Crystals of space group P4/mmm: calculated Fermi velocity, density of states near the Fermi level and density

Here I collect 7 crystals of space group P4/mmm and give their Fermi velocity, density of states near the Fermi level and density, each calculated with SCAN using VASP 6.6.1.

| crystal | mean Fermi velocity (×10⁵ m/s) | DOS within 0.2 eV of the Fermi level (states/eV per atom) | density (g/cm³) |
|---|---|---|---|
| TiIr2W | 4.973 | 0.71 | 17.64 |
| NbRuN2 | 6.236 | 0.29 | 8.82 |
| SiH2Se | 6.740 | 0.29 | 3.37 |
| NbSF2 | 4.719 | 0.50 | 3.41 |
| ZrHfSi2 | 4.110 | 0.22 | 7.08 |
| TaAl | 6.077 | 0.34 | 10.59 |
| AuPt | 5.618 | 0.71 | 20.50 |

On the whole, the density of states near the Fermi level is higher where the density is higher, though not in every case. The tendency does not hold for NbRuN2 and NbSF2. The density of NbRuN2 is 8.82 g/cm³ and that of NbSF2 is 3.41 g/cm³, but the density of states near the Fermi level of NbRuN2, 0.29 states/eV per atom, is lower than the 0.50 states/eV per atom of NbSF2. Of all the crystals here, AuPt has the highest density (20.50 g/cm³), while SiH2Se has the lowest (3.37 g/cm³).